## Calculated surface energy, ionisation energy, band gap and mean nearest-neighbour distance of films with (010) faces

Below are 8 films with (010) faces with their surface energy, ionisation energy, band gap and mean nearest-neighbour distance. The values come from PBEsol calculations run in Quantum ESPRESSO.

```json
[
  {"crystal": "Hg2TeSe(010)", "crystal structure": "Pmc2_1", "film": "7.7 Å", "surface energy (J/m²)": 0.14, "ionisation energy (eV)": 4.92, "band gap (eV)": 0.4, "mean nearest-neighbour distance (Å)": 2.674},
  {"crystal": "Y2AlGaN4(010)", "crystal structure": "Cm", "film": "5.2 Å", "surface energy (J/m²)": 1.10, "ionisation energy (eV)": 3.73, "band gap (eV)": 1.2, "mean nearest-neighbour distance (Å)": 1.953},
  {"crystal": "ZnCdO2(010)", "crystal structure": "Cm", "film": "5.1 Å", "surface energy (J/m²)": 0.90, "ionisation energy (eV)": 5.88, "band gap (eV)": 1.1, "mean nearest-neighbour distance (Å)": 1.964},
  {"crystal": "HfO2(010)", "crystal structure": "P2_1/c", "film": "10.4 Å", "surface energy (J/m²)": 2.74, "ionisation energy (eV)": 3.64, "band gap (eV)": 1.8, "mean nearest-neighbour distance (Å)": 2.025},
  {"crystal": "AlIn2SbP2(010)", "crystal structure": "Imm2", "film": "4.2 Å", "surface energy (J/m²)": 0.54, "ionisation energy (eV)": 4.55, "band gap (eV)": 0.9, "mean nearest-neighbour distance (Å)": 2.465},
  {"crystal": "TaNbO5(010)", "crystal structure": "P2_1/m", "film": "3.8 Å", "surface energy (J/m²)": 0.60, "ionisation energy (eV)": 6.77, "band gap (eV)": 2.8, "mean nearest-neighbour distance (Å)": 1.855},
  {"crystal": "Zn5TeSe3S(010)", "crystal structure": "Imm2", "film": "8.0 Å", "surface energy (J/m²)": 0.38, "ionisation energy (eV)": 5.28, "band gap (eV)": 1.5, "mean nearest-neighbour distance (Å)": 2.385},
  {"crystal": "CaC2(010)", "crystal structure": "C2/c", "film": "4.1 Å", "surface energy (J/m²)": 0.84, "ionisation energy (eV)": 5.86, "band gap (eV)": 3.3, "mean nearest-neighbour distance (Å)": 1.648}
]
```

The band gap ranges from 0.4 eV for Hg2TeSe(010) to 3.3 eV for CaC2(010). Crystals with a larger band gap tend to have a smaller mean nearest-neighbour distance. Not every crystal fits. HfO2(010) has the larger band gap (1.8 eV, against 1.2 eV for Y2AlGaN4(010)) but the larger mean nearest-neighbour distance (2.025 Å, against 1.953 Å).